Crystals with the rock-salt structure compared by density and lattice thermal conductivity at 300 K

The table below lists the density and lattice thermal conductivity at 300 K of 8 crystals with the rock-salt structure, calculated with PBEsol in VASP 6.6.1.

| crystal | density (g/cm³) | lattice thermal conductivity at 300 K (W/(m K)) |
|---|---|---|
| CaS | 2.67 | 27.1 |
| MgO | 3.59 | 56.4 |
| SrS | 3.72 | 12.5 |
| CaSe | 3.90 | 15.0 |
| BaS | 4.43 | 7.2 |
| CaTe | 4.45 | 10.2 |
| SrTe | 4.94 | 9.2 |
| BaTe | 5.20 | 8.0 |

Crystals with a higher density mostly have a lower lattice thermal conductivity at 300 K. SrTe does not fit this tendency. Its density is higher than that of BaS (4.94 g/cm³ against 4.43 g/cm³), yet its lattice thermal conductivity at 300 K is higher (9.2 W/(m K) against 7.2 W/(m K)).